# Comparing sheets that contain tellurium by mean nearest-neighbour distance and band gap

None of the numbers below were measured. The mean nearest-neighbour distance and band gap of these 16 sheets that contain tellurium were calculated with optB86b-vdW in VASP.

```
crystal                        form  mean nearest-neighbour distance (Å)  band gap (eV)
HfTeSe                 single layer                                2.740           0.00
WTeS                       2 layers                                2.533           0.16
Sc2Te2Se               single layer                                2.827           0.25
InSbTeSe2              single layer                                2.830           0.60
GeSb2Te2Se2            single layer                                2.868           0.19
TaTe2                  single layer                                2.799           0.00
GeBi2Te4               single layer                                3.039           1.01
SnTeS        turned 180°, Te over S                                2.744           0.00
WTe2                       2 layers                                2.734           1.02
SbAsTeSe2              single layer                                2.789           0.79
SnTe                   single layer                                2.918           0.67
W2MoTe3S3              single layer                                2.523           1.24
ZrPtTe2S2              single layer                                2.538           0.00
BiSbTe3                single layer                                3.067           0.81
ScSbTeSe2              single layer                                2.776           1.34
HfPtTe2S2              single layer                                2.536           0.00
```

The mean nearest-neighbour distance barely differs between W2MoTe3S3 (2.523 Å) and ZrPtTe2S2 (2.538 Å), but the band gap clearly does, at 1.24 eV and 0.00 eV. In this set, the band gap does not follow the mean nearest-neighbour distance in any obvious way.